## Calculated mean nearest-neighbour distance and surface energy of films that contain tellurium

Here we look at 12 films that contain tellurium. Their mean nearest-neighbour distance and surface energy, given in the table, come from calculations with SevenNet-0+D3(BJ) carried out in SevenNet 0.13.0.

```json
[
  {"crystal": "CdTe(10-10)", "crystal structure": "wurtzite", "film": "12.1 Å", "mean nearest-neighbour distance (Å)": 2.79, "surface energy (J/m²)": 0.31},
  {"crystal": "MgHgTe2(11-20)", "crystal structure": "R3m", "film": "4.6 Å", "mean nearest-neighbour distance (Å)": 2.75, "surface energy (J/m²)": 0.31},
  {"crystal": "ZnCdTe2(11-20)", "crystal structure": "P3m1", "film": "8.8 Å", "mean nearest-neighbour distance (Å)": 2.67, "surface energy (J/m²)": 0.32},
  {"crystal": "ZnHg2Te2Se(100)", "crystal structure": "I-4m2", "film": "6.7 Å", "mean nearest-neighbour distance (Å)": 2.64, "surface energy (J/m²)": 0.33},
  {"crystal": "LaTeF(100)", "crystal structure": "P4/nmm", "film": "8.5 Å", "mean nearest-neighbour distance (Å)": 2.63, "surface energy (J/m²)": 0.81},
  {"crystal": "ZnTe(10-10)", "crystal structure": "wurtzite", "film": "14.8 Å", "mean nearest-neighbour distance (Å)": 2.61, "surface energy (J/m²)": 0.41},
  {"crystal": "GaCuTe2(110)", "crystal structure": "I-42d", "film": "6.4 Å", "mean nearest-neighbour distance (Å)": 2.56, "surface energy (J/m²)": 0.47},
  {"crystal": "Zn6Te5Se(100)", "crystal structure": "C2", "film": "19.1 Å", "mean nearest-neighbour distance (Å)": 2.56, "surface energy (J/m²)": 0.42},
  {"crystal": "RhAsTe(001)", "crystal structure": "P2_13", "film": "12.3 Å", "mean nearest-neighbour distance (Å)": 2.49, "surface energy (J/m²)": 1.05},
  {"crystal": "ReTeS(001)", "crystal structure": "F-43m", "film": "15.3 Å", "mean nearest-neighbour distance (Å)": 2.47, "surface energy (J/m²)": 0.65},
  {"crystal": "FeTeSe(100)", "crystal structure": "Pmn2_1", "film": "5.6 Å", "mean nearest-neighbour distance (Å)": 2.28, "surface energy (J/m²)": 1.10},
  {"crystal": "CsLiTeO4(100)", "crystal structure": "I-4", "film": "15.1 Å", "mean nearest-neighbour distance (Å)": 2.02, "surface energy (J/m²)": 0.38}
]
```

Compare RhAsTe(001) and ReTeS(001). Their mean nearest-neighbour distance is almost equal (2.49 Å and 2.47 Å), while the surface energy is 1.05 J/m² for the first and 0.65 J/m² for the second. If we order the crystals by mean nearest-neighbour distance, the surface energy mostly decreases along the list, so a larger mean nearest-neighbour distance tends to come with a lower surface energy.

A case that runs against it is LaTeF(100), whose mean nearest-neighbour distance of 2.63 Å exceeds the 2.02 Å of CsLiTeO4(100), while its surface energy of 0.81 J/m² is higher than the value for CsLiTeO4(100), 0.38 J/m². Among the crystals, 4 contain zinc. Their mean surface energy is 0.37 J/m², against 0.64 J/m² for the others.